This table holds electron affinity, ionisation energy and band gap for 9 single layers, all calculated in VASP 6.6.1 at the optB86b-vdW level.

```
crystal,electron affinity (eV),ionisation energy (eV),band gap (eV)
SnS,3.31,4.67,1.360
GeSe,3.51,4.58,1.075
SnSe,3.52,4.38,0.866
SnTe,3.53,4.19,0.666
WMoSe4,3.87,5.38,1.509
WMoS4,4.20,5.98,1.776
BP,4.30,5.23,0.936
MoS2,4.33,6.09,1.759
BiSbTeSe2,4.88,5.76,0.884
```

WMoS4 has the largest band gap, 1.776 eV. SnTe has the smallest, 0.666 eV. A higher ionisation energy generally goes with a larger band gap, though not in every case. An exception: BiSbTeSe2 has a higher ionisation energy than SnS (5.76 eV, 4.67 eV), while its band gap of 0.884 eV is smaller than the 1.360 eV of SnS. For the 3 crystals that contain molybdenum, the mean band gap comes to 1.681 eV. The other crystals give 0.965 eV.